## Ionisation energy and mean nearest-neighbour distance of films with (100) faces that contain oxygen

Below are the ionisation energy and mean nearest-neighbour distance for 11 films with (100) faces that contain oxygen. All values were calculated with HSE06 using the unnamed plane-wave code.

```
crystal	crystal structure	film	ionisation energy (eV)	mean nearest-neighbour distance (Å)
Pb3O4(100)	Pbam	10.2 Å	6.7	2.1972
LaBiTeO2(100)	I4mm	6.1 Å	4.8	2.4366
LaZnPO(100)	P4/nmm	6.0 Å	4.1	2.3218
HfO2(100)	P2_1/c	15.1 Å	8.2	2.0458
ScHfTaO6(100)	P4_2nm	4.8 Å	8.8	1.9095
SrO2(100)	Cmcm	12.9 Å	5.1	1.8064
SrZnO2(100)	Pnma	11.6 Å	5.9	2.0383
Ga2O3(100)	Pbcn	3.7 Å	7.6	1.8915
Sr3SiO(100)	Pnma	3.5 Å	2.7	2.5685
Sr2ZnCu2S2O2(100)	I4/mmm	4.0 Å	2.7	2.2090
Bi2SO2(100)	Pnnm	3.8 Å	5.5	2.2301
```

For the mean nearest-neighbour distance, the extremes are Sr3SiO(100) at 2.5685 Å and SrO2(100) at 1.8064 Å. On the whole, the ionisation energy is lower where the mean nearest-neighbour distance is larger. Compare HfO2(100) with SrO2(100). The mean nearest-neighbour distance of HfO2(100) is larger (2.0458 Å against 1.8064 Å), while its ionisation energy is higher (8.2 eV against 5.1 eV). Similar mean nearest-neighbour distance does not mean similar ionisation energy. For Sr2ZnCu2S2O2(100) and Bi2SO2(100) the mean nearest-neighbour distance is 2.2090 Å and 2.2301 Å, the ionisation energy 2.7 eV and 5.5 eV.